### Calculated band gap, birefringence and refractive index of crystals that contain fluorine

The band gap, birefringence and refractive index given here for 11 crystals that contain fluorine were obtained by calculation, with PBE as the method and VASP as the code.

```
crystal                    band gap (eV)  birefringence, extraordinary less ordinary index  long-wavelength refractive index
RbZnF3 (cubic perovskite)           3.63                                             0.000                               1.6
InF3 (R-3c)                         3.97                                             0.012                               1.5
Cs2SiF6 (Fm-3m)                     6.90                                             0.000                               1.4
Ag2PtF6 (P-3m1)                     2.00                                            -0.038                               1.9
Li2HfF6 (P-31m)                     7.50                                             0.009                               1.5
MgF2 (P4_2/mnm)                     6.85                                             0.012                               1.4
CdHOF (P6_3mc)                      2.16                                            -0.181                               1.7
CaMgF4 (I4_1md)                     6.56                                             0.024                               1.4
Rb2GeF6 (Fm-3m)                     5.94                                             0.000                               1.4
NaLi3F4 (Pm-3m)                     7.64                                             0.000                               1.4
CsGaF4 (I-4m2)                      5.55                                             0.000                               1.4
```

In general, a larger band gap goes along with a lower refractive index in these crystals, with some exceptions. The tendency does not hold for Li2HfF6 and Rb2GeF6. Here the crystal with the larger band gap is Li2HfF6 (7.50 eV against 5.94 eV), but the refractive index of Li2HfF6 (1.5) is higher than that of Rb2GeF6 (1.4). The largest band gap in this set belongs to NaLi3F4 (7.64 eV), and the smallest band gap belongs to Ag2PtF6 (2.00 eV).